## Table of mean nearest-neighbour distance and electron affinity for single layers

Listed below are 13 single layers with their mean nearest-neighbour distance and electron affinity. These are calculated values, obtained with PW91 in VASP.

```
crystal  mean nearest-neighbour distance (Å)  electron affinity (eV)
CoBrCl                                 2.483                     6.0
HfSeS                                  2.596                     5.0
HfSe2                                  2.686                     5.0
GaInS2                                 2.395                     4.5
PbCl2                                  2.930                     4.3
PbBr2                                  3.071                     4.3
PbBrCl                                 2.973                     4.3
MoTe2                                  2.738                     3.9
WTeSe                                  2.638                     3.6
AuBr                                   2.489                     3.4
HfO2                                   2.104                     3.1
AuI                                    2.633                     2.9
GeSn3O4                                2.164                     2.8
```

I see no clear relation between the mean nearest-neighbour distance and the electron affinity in this table. Although the mean nearest-neighbour distance of HfSeS and that of AuI are almost equal, at 2.596 Å and 2.633 Å, their electron affinity differs clearly: 5.0 eV against 2.9 eV.